Crystals of space group P3_121: mean nearest-neighbour distance and density

The mean nearest-neighbour distance and density shown here for 9 crystals of space group P3_121 come from SevenNet-l3i5 calculations run in SevenNet 0.13.0. The mean atomic mass is not a calculated result but follows from the formula.

```
crystal  mean nearest-neighbour distance (Å)  mean atomic mass (u)  density (g/cm³)
BeF2                                  1.5606                    16            2.255
AlPO4                                 1.5736                    20            2.448
GaPO4                                 1.5951                    27            3.357
BeBr2                                 2.2011                    56            3.479
GaAsO4                                1.7390                    35            3.949
GeO2                                  1.7627                    35            4.020
GaSbO4                                1.8615                    43            4.317
HfO2                                  1.9519                    70            4.650
GaBiO4                                1.8914                    57            5.541
```

With 2.2011 Å, BeBr2 has the largest mean nearest-neighbour distance listed, while BeF2 has the smallest at 1.5606 Å. Crystals with a higher mean atomic mass mostly have a larger mean nearest-neighbour distance as well. HfO2 and BeBr2 go against this tendency. The mean atomic mass of HfO2 is higher (70 u against 56 u), but its mean nearest-neighbour distance is smaller (1.9519 Å against 2.2011 Å). Down the group, with all else equal, the mean nearest-neighbour distance rises step by step: GaPO4 1.5951 Å, GaAsO4 1.7390 Å, GaSbO4 1.8615 Å, GaBiO4 1.8914 Å.